# Table of density and volume per atom for crystals of two elements

For 11 crystals of two elements, the density and volume per atom were calculated with CHGNet 0.3.0 using the chgnet package, and the results are collected below. The mean atomic mass is not a calculated result but follows from the chemical formula.

```
crystal    structure  density (g/cm³)  volume per atom (Å³)  mean atomic mass (u)
AuSn2       fluorite             9.11                 26.39                   145
LiPt2    cubic Laves            12.75                 17.23                   132
TaAs          I4_1md            12.04                 17.64                   128
CaCd       CsCl type             4.39                 28.84                    76
Fe3Ge       P6_3/mmc             8.35                 11.94                    60
GaFe3     Cu3Au type             8.21                 11.99                    59
SrAl4         I4/mmm             2.91                 22.35                    39
TiO2            Pbca             4.00                 11.05                    27
LiCl       rock salt             2.07                 17.03                    21
AlN         wurtzite             3.20                 10.62                    20
CuC6          P6/mmm             3.52                  9.13                    19
```

LiPt2 has the highest density (12.75 g/cm³) and LiCl the lowest density (2.07 g/cm³). The density is usually higher where the mean atomic mass is higher. Compared with CuC6, SrAl4 has a higher mean atomic mass (39 u versus 19 u) and yet a lower density (2.91 g/cm³ versus 3.52 g/cm³). The lower density of SrAl4 comes from the space its atoms occupy: 22.35 Å³ per atom, against 9.13 Å³ for CuC6. This outweighs their greater mass.